# Comparison of change in volume per atom, maximum atomic spin moment, maximum gap near the Fermi level and substitution energy across point defects in crystals that contain magnesium

Each row gives the calculated change in volume per atom, maximum atomic spin moment, maximum gap near the Fermi level and substitution energy for one of 6 point defects in crystals that contain magnesium. The calculations used PBEsol, run in VASP 6.6.1.

```
crystal	crystal structure	defect	change in volume (%)	max. spin moment of an atom (μB)	max. gap near the Fermi level (eV)	substitution energy (eV)
Mg2SiSnN4	I-4	Ga-doped, +3% biaxial strain in the (001) plane, cell of 32 atoms	1.5	0.07	1.927	4.1
MgZnW2O8	P2	V-doped, cell of 24 atoms	-1.6	0.15	2.568	1.8
Na2MgC2O6	R-3	B-doped, cell of 44 atoms	0.9	0.23	4.305	-0.6
MgZnO2	C2/m	N-doped, cell of 32 atoms	0.3	0.28	1.907	5.0
MgTiO3	C2/m	N-doped, cell of 30 atoms	0.4	0.49	1.469	5.5
Mg3B2O6	Pnnm	Cu-doped, cell of 44 atoms	0.0	0.58	3.332	5.1
```

At the two ends of the range in maximum gap near the Fermi level stand B-doped Na2MgC2O6, with 4.305 eV, and N-doped MgTiO3, with 1.469 eV. Crystals with a higher substitution energy tend to have a smaller maximum gap near the Fermi level. An exception is Cu-doped Mg3B2O6. With a higher substitution energy than Ga-doped Mg2SiSnN4 (5.1 eV and 4.1 eV), it has the larger maximum gap near the Fermi level (3.332 eV and 1.927 eV).

All defects are taken as neutral, and their energies are for atoms exchanged with the pure elements.